The table lists lattice parameter c, band gap, density and volume per atom for 8 crystals of space group I4mm. All values were calculated with LDA+U in SIESTA 5.4.2.

```
crystal    c (Å)  band gap (eV)  density (g/cm³)  volume per atom (Å³)
HfWO5      9.576           1.32            5.569                 18.84
TaNbO5     9.509           1.12            4.561                 18.41
BaCaTiO4  12.517           2.09            5.101                 13.45
WSiO5      8.463           1.52            4.766                 14.53
TaSbO5     9.209           1.56            4.955                 18.32
TiWO5      9.153           0.74            4.287                 17.25
BaTiPbO4  12.990           1.86            7.617                 14.21
BaSrTiO4  12.800           2.19            5.726                 13.95
```

Crystals with a larger volume per atom mostly have a smaller band gap. The rule has exceptions. One exception is HfWO5. Its volume per atom of 18.84 Å³ exceeds the 17.25 Å³ of TiWO5. Its band gap, 1.32 eV, is nevertheless larger than the 0.74 eV of TiWO5. Crystals that contain barium number 3. Their band gap averages 2.05 eV. The rest average 1.25 eV.